Films that contain selenium: minimum direct gap and surface energy

For 17 films that contain selenium, the minimum direct gap and surface energy below were calculated with PBEsol using GPAW 26.7.0.

```
crystal            crystal structure    film  minimum direct gap (eV)  surface energy (J/m²)
GaInSeS(100)                  Pmn2_1   7.7 Å                     1.21                  0.449
Li2Se(111)              antifluorite  17.2 Å                     3.16                  0.334
InSe(001)                       Pnnm   8.3 Å                     1.28                  0.287
Te5Se(100)                        C2  17.6 Å                     0.54                  0.723
Mg3Se2S(11-20)                  P3m1   8.3 Å                     2.89                  0.522
AlInSe3(11-20)                   R3c  10.0 Å                     0.85                  0.394
CdCu2GeSe4(100)                I-42m  11.5 Å                     0.77                  0.679
GeSn2Te2Se(11-20)               P3m1   4.3 Å                     0.85                  0.270
Na2Li2TeSe(11-20)                R3m   7.1 Å                     2.22                  0.294
HgCdSe2(11-20)                  P3m1   8.7 Å                     1.12                  0.233
MgSe(001)                  rock salt   5.4 Å                     2.56                  0.349
Pb5TeSe4(100)                   C2/m  18.9 Å                     0.44                  0.444
GeSe2(110)                     I-42d  10.2 Å                     1.40                  0.523
Sc2Sb2Te5Se(010)                  Cm   4.0 Å                     0.92                  0.353
Mg3TeSeS(100)                   Imm2   8.5 Å                     2.15                  0.448
ZnCdSe2(010)                      Cm   6.2 Å                     1.90                  0.346
Cd3TeSeS(11-20)                 P3m1   8.7 Å                     1.38                  0.278
```

The minimum direct gap ranges from 0.44 eV for Pb5TeSe4(100) to 3.16 eV for Li2Se(111). The minimum direct gap and the surface energy show no clear relation in this table. For GeSe2(110) the minimum direct gap is 1.40 eV and the surface energy is 0.523 J/m². For Cd3TeSeS(11-20) they are 1.38 eV and 0.278 J/m², so only the surface energy differs clearly.